Calculated volume per atom, formation energy and product of resistivity and mean free path for 12 crystals that contain gallium are given in the table. The calculations used r2SCAN as implemented in the unnamed code.

| crystal | structure | volume per atom (Å³) | formation energy (eV/atom) | resistivity × mean free path (×10⁻¹⁶ Ω m²) |
|---|---|---|---|---|
| Ba3GaO | Pm-3m | 31.994 | −1.292 | 16.201 |
| Sr3GaO | Pm-3m | 26.866 | −1.369 | 21.753 |
| GaInSb2 | C222 | 25.559 | 0.022 | 11.157 |
| LaGa2 | P6/mmm | 23.924 | −0.823 | 18.720 |
| GaAlSb2 | C222 | 23.482 | 0.081 | 11.600 |
| BaZn3Ga | I4mm | 21.906 | −0.288 | 14.458 |
| SrGa2Au3 | P6/mmm | 20.639 | −0.492 | 13.139 |
| SrGa2Pt3 | P6/mmm | 18.364 | −0.946 | 15.774 |
| SrGa2Ir3 | P6/mmm | 17.699 | −0.547 | 11.122 |
| CaGaC | P4/nmm | 17.549 | 0.253 | 11.981 |
| TiGa2Ag | P3m1 | 16.967 | 0.016 | 13.367 |
| Sc2GaC2 | I4/mmm | 13.744 | −0.545 | 14.855 |

The largest product of resistivity and mean free path in the table belongs to Sr3GaO (21.753 ×10⁻¹⁶ Ω m²), and the smallest to SrGa2Ir3 (11.122 ×10⁻¹⁶ Ω m²). The formation energy and the product of resistivity and mean free path broadly move in opposite directions. Crystals with a higher formation energy mostly have a smaller product of resistivity and mean free path. An exception is TiGa2Ag: its formation energy (0.016 eV/atom) is higher than that of SrGa2Ir3 (−0.547 eV/atom), yet its product of resistivity and mean free path (13.367 ×10⁻¹⁶ Ω m²) is larger than that of SrGa2Ir3 (11.122 ×10⁻¹⁶ Ω m²). CaGaC and GaInSb2 form a further exception: CaGaC has the higher formation energy (0.253 eV/atom against 0.022 eV/atom), yet its product of resistivity and mean free path of 11.981 ×10⁻¹⁶ Ω m² is larger than the 11.157 ×10⁻¹⁶ Ω m² of GaInSb2.